**Computed maximum gap near the Fermi level and maximum shift of a host atom for point defects in crystals that contain arsenic**

For 7 point defects in crystals that contain arsenic, the maximum gap near the Fermi level and maximum shift of a host atom given here were obtained from PBE calculations carried out with VASP.

```
crystal    crystal structure                                      defect  max. gap near the Fermi level (eV)  max. shift of a host atom (Å)
Al2SbAs                   Cm  As vacancy (site 2 of 2), cell of 31 atoms                               0.279                           0.83
Al4Sb3As               P-43m         Sb-on-Al antisite, cell of 32 atoms                               0.260                           0.44
Al3GaAs3P                R3m  As vacancy (site 2 of 3), cell of 31 atoms                               0.370                           0.36
Ga4SbAs3               P-43m                Sb vacancy, cell of 31 atoms                               0.302                           0.33
Al3As2P                 Imm2           Al interstitial, cell of 31 atoms                               0.608                           0.24
AlAs             zinc blende         Al-on-As antisite, cell of 54 atoms                               0.518                           0.09
AlIn2As3               I-4m2         As-on-In antisite, cell of 30 atoms                               0.516                           0.03
```

- There is a general tendency for the maximum shift of a host atom to be smaller in crystals whose maximum gap near the Fermi level is larger.
- The tendency does not hold for every pair. The Al interstitial in Al3As2P has the larger maximum gap near the Fermi level (0.608 eV against 0.516 eV for the As-on-In antisite in AlIn2As3), yet its maximum shift of a host atom of 0.24 Å is larger than that of the As-on-In antisite in AlIn2As3, at 0.03 Å.
- The maximum gap near the Fermi level ranges from 0.260 eV for the Sb-on-Al antisite in Al4Sb3As up to 0.608 eV for the Al interstitial in Al3As2P.